This brief covers 13 crystals with the cubic perovskite structure. For each, it gives band gap, lattice parameter a and effective electron mass. The values come from MS2 calculations run in GPAW.

```
crystal,band gap (eV),a (Å),electron mass (mₑ)
TlPbI3,1.2,6.24,0.2
KCdF3,3.3,4.40,0.5
BaZrO3,3.5,4.20,0.5
PbZrO3,2.4,4.15,0.3
BaSnO3,1.2,4.13,0.2
HfPbO3,2.4,4.13,0.3
SrHfO3,4.0,4.12,0.5
HfSnO3,1.7,4.11,0.2
CaHfO3,4.0,4.09,0.5
SnPbO3,2.0,4.07,0.3
KZnF3,3.9,4.06,0.4
BaTiO3,2.1,4.00,0.6
KMgF3,7.8,4.00,0.5
```

The trend is positive. A larger band gap usually comes with a larger effective electron mass. KZnF3 goes against this trend. Its band gap is larger than that of BaTiO3, 3.9 eV against 2.1 eV. Yet its effective electron mass is smaller, 0.4 mₑ against 0.6 mₑ. Split the table by whether the crystals contain potassium. The 3 that do average 5.0 eV in band gap. The rest average 2.5 eV.